Computed Fermi velocity, volume per atom and density across crystals that contain selenium

This page gives calculated Fermi velocity, volume per atom and density for 6 crystals that contain selenium. The calculations were done in VASP at the rev-vdW-DF2 level. Keep in mind that the mean atomic mass is worked out from the formula alone.

| crystal | structure | mean Fermi velocity (×10⁵ m/s) | volume per atom (Å³) | density (g/cm³) | mean atomic mass (u) |
|---|---|---|---|---|---|
| GeSe2 | CdI2 type | 3.30 | 23.0 | 5.56 | 76.86 |
| Co2SeS | P4mm | 2.33 | 16.4 | 5.81 | 57.22 |
| WSe3 | ReO3 type | 5.74 | 29.9 | 5.85 | 105.19 |
| MoTeSe | P3m1 | 2.92 | 22.8 | 7.34 | 100.84 |
| TaSeS | R3m | 2.64 | 20.7 | 7.82 | 97.33 |
| HgSe | Cmcm | 5.70 | 25.1 | 9.24 | 139.78 |

There is a rough trend that the mean atomic mass is higher where the density is higher. TaSeS and WSe3 go the other way. Although the density of TaSeS (7.82 g/cm³) is higher than that of WSe3 (5.85 g/cm³), the mean atomic mass of TaSeS (97.33 u) is lower than that of WSe3 (105.19 u). WSe3 is the less dense of the two even though its atoms are heavier. The reason is that they take up more room, with a volume per atom of 29.9 Å³ against 20.7 Å³ for TaSeS. Of all crystals in the table, HgSe has the highest density (9.24 g/cm³) and GeSe2 the lowest density (5.56 g/cm³). Compare Co2SeS and WSe3. Their densities are close, 5.81 g/cm³ and 5.85 g/cm³, while their mean atomic masses are clearly apart, 57.22 u and 105.19 u.